**Computed maximum zone-centre phonon frequency without LO shift, minimum optical phonon frequency and Young's modulus across crystals of four elements**

The table lists maximum zone-centre phonon frequency without LO shift, minimum optical phonon frequency and Young's modulus for 9 crystals of four elements, all calculated with PET-OMAD-S in UPET.

| crystal | structure | max. phonon at Γ, no LO shift (cm⁻¹) | min. optical phonon at Γ (cm⁻¹) | Young's modulus (GPa) |
|---|---|---|---|---|
| Zr3TiNb2N6 | Pm | 611.3 | 135.2 | 330 |
| HfTi2TaSi8 | Pm | 448.3 | 116.6 | 225 |
| HfTi2C2N | P-3m1 | 685.2 | 160.2 | 427 |
| Al3Ga3Sb5P | P3m1 | 409.8 | 29.4 | 70 |
| Rb2TiBr2Cl4 | Imm2 | 331.3 | 22.6 | 18 |
| TaW2Si3Ge3 | Cm | 375.1 | 116.4 | 334 |
| ScAl2Ga3N6 | Cm | 737.9 | 133.7 | 217 |
| Sc4ZnGa2Ru | R-3m | 253.1 | 93.7 | 109 |
| GaCuSiSe4 | I-4 | 406.3 | 71.9 | 67 |

Range of maximum zone-centre phonon frequency without LO shift: from 253.1 cm⁻¹ for Sc4ZnGa2Ru up to 737.9 cm⁻¹ for ScAl2Ga3N6. The maximum zone-centre phonon frequency without LO shift broadly follows the minimum optical phonon frequency: a higher minimum optical phonon frequency usually comes with a higher maximum zone-centre phonon frequency without LO shift. Against the trend, TaW2Si3Ge3 has a maximum zone-centre phonon frequency without LO shift of 375.1 cm⁻¹, lower than the 409.8 cm⁻¹ of Al3Ga3Sb5P, even though its minimum optical phonon frequency of 116.4 cm⁻¹ is higher than the 29.4 cm⁻¹ of Al3Ga3Sb5P.